Ionisation energy, minimum direct gap, electron affinity and mean nearest-neighbour distance of films with (100) faces that contain oxygen

For 10 films with (100) faces that contain oxygen, the table gives the ionisation energy, minimum direct gap, electron affinity and mean nearest-neighbour distance as obtained from PBEsol calculations carried out with the unnamed plane-wave code.

```
crystal         crystal structure                    film  ionisation energy (eV)  minimum direct gap (eV)  electron affinity (eV)  mean nearest-neighbour distance (Å)
TiWO5(100)                 Pmn2_1                   5.7 Å                   7.054                    2.267                   5.396                               1.7810
CaLi2SiO4(100)              I-42m                   5.0 Å                   6.624                    3.567                   3.057                               1.7742
HgSO4(100)                 Pmn2_1                  16.4 Å                   7.580                    1.918                   6.096                               1.6123
GeO2(100)                  rutile                   4.4 Å                   8.601                    2.801                   5.938                               1.8214
Li2SO4(100)                P2_1/c                   8.1 Å                   7.210                    5.948                   1.266                               1.6060
ThSeO(100)                 P4/nmm                   8.0 Å                   4.570                    1.682                   2.888                               2.5124
HfTiO4(100)                     –  12 Å, O at the surface                   7.243                    3.531                   3.750                               1.8928
GaInO3(100)                  C2/m                   6.4 Å                   6.816                    2.013                   4.847                               1.9130
SrO2(100)                       –  10 Å, O at the surface                   4.041                    2.543                   1.522                               1.8059
ThSO(100)                  P4/nmm                   3.9 Å                   6.504                    3.486                   3.254                               2.4486
```

There is a general tendency in the table for the ionisation energy to be higher when the electron affinity is larger. An exception is found in ThSO(100) and Li2SO4(100), where the crystal with the larger electron affinity, ThSO(100) (3.254 eV against 1.266 eV), has the lower ionisation energy, 6.504 eV against 7.210 eV. A further exception is found for TiWO5(100) and HfTiO4(100). The electron affinity of TiWO5(100) is larger (5.396 eV against 3.750 eV), yet its ionisation energy is lower (7.054 eV against 7.243 eV). The largest electron affinity in the table belongs to HgSO4(100) (6.096 eV), the smallest to Li2SO4(100) (1.266 eV).